# Calculated maximum gap near the Fermi level and defect formation energy for lithium interstitials in crystals that contain germanium

We ran PBEsol calculations in Quantum ESPRESSO for 13 lithium interstitials in crystals that contain germanium. The table shows the resulting maximum gap near the Fermi level and defect formation energy.

| crystal | crystal structure | defect | max. gap near the Fermi level (eV) | defect formation energy (eV) |
|---|---|---|---|---|
| Si2GeN4 | Cc | Li interstitial, cell of 29 atoms | 3.09 | 3.430 |
| Ge2SiN4 | I-42d | Li interstitial, cell of 29 atoms | 2.25 | 2.643 |
| SiGeSnN4 | Cc | Li interstitial, cell of 29 atoms | 1.49 | 1.705 |
| Si3Ge3N8 | P-6 | Li interstitial, cell of 29 atoms | 2.97 | 1.235 |
| Ge3Sn3N8 | R-3m | Li interstitial, cell of 29 atoms | 0.47 | 0.841 |
| Ge3N4 | P6_3/m | Li interstitial, cell of 29 atoms | 2.09 | 0.627 |
| Si7Ge | P-43m | Li interstitial, cell of 33 atoms | 0.26 | 0.120 |
| SiGe | Pm | Li interstitial, cell of 33 atoms | 0.22 | 0.063 |
| Zn2GeO4 | I-42d | Li interstitial, cell of 29 atoms | 1.88 | −0.041 |
| Si3GeO8 | C2 | Li interstitial, cell of 25 atoms | 4.00 | −0.073 |
| SiGeO4 | P2_1 | Li interstitial, cell of 25 atoms | 3.72 | −0.524 |
| TiGeO4 | Cmmm | Li interstitial, cell of 25 atoms | 1.60 | −1.174 |
| SiGeSn2O8 | C2 | Li interstitial, cell of 25 atoms | 2.02 | −2.163 |

Plot maximum gap near the Fermi level against defect formation energy for these crystals. The points show no clear pattern. Defect energies here refer to the pure elements as the source and sink of atoms. The defects are neutral.